## Data on crystals of two elements: Fermi velocities

The following data cover 18 crystals of two elements. Their Fermi velocities were calculated with MS0, using VASP. The column of mean atomic mass follows directly from each formula rather than from the calculations.

| crystal | structure | mean atomic mass (u) | mean Fermi velocity (×10⁵ m/s) |
|---|---|---|---|
| GaIr | R-3m | 131.0 | 6.821 |
| TiAu | CsCl type | 122.4 | 4.059 |
| Lu2C | R-3m | 120.7 | 2.034 |
| TaMo3 | Fm-3m | 117.2 | 7.088 |
| NbRh3 | Cu3Au type | 100.4 | 5.873 |
| RuMo | CsCl type | 98.5 | 4.688 |
| NbMo3 | Fm-3m | 95.2 | 7.004 |
| TaCo3 | Cu3Au type | 89.4 | 3.228 |
| TiMo3 | Fm-3m | 83.9 | 5.768 |
| VRu | CsCl type | 76.0 | 3.295 |
| TiRu | CsCl type | 74.5 | 6.857 |
| HfBe2 | P6/mmm | 65.5 | 4.999 |
| BaSi2 | P6/mmm | 64.5 | 6.090 |
| BaSi2 | CdI2 type | 64.5 | 5.547 |
| Y2C | R-3m | 63.3 | 1.990 |
| ZrS | zinc blende | 61.6 | 3.644 |
| ZrS | P4/nmm | 61.6 | 5.000 |
| ZrO | rock salt | 53.6 | 7.761 |

In this table the mean atomic mass and the Fermi velocity show no clear relation. A nearly identical mean atomic mass need not mean a similar Fermi velocity, as BaSi2 (P6/mmm) (64.5 u, 6.090 ×10⁵ m/s) and Y2C (63.3 u, 1.990 ×10⁵ m/s) show.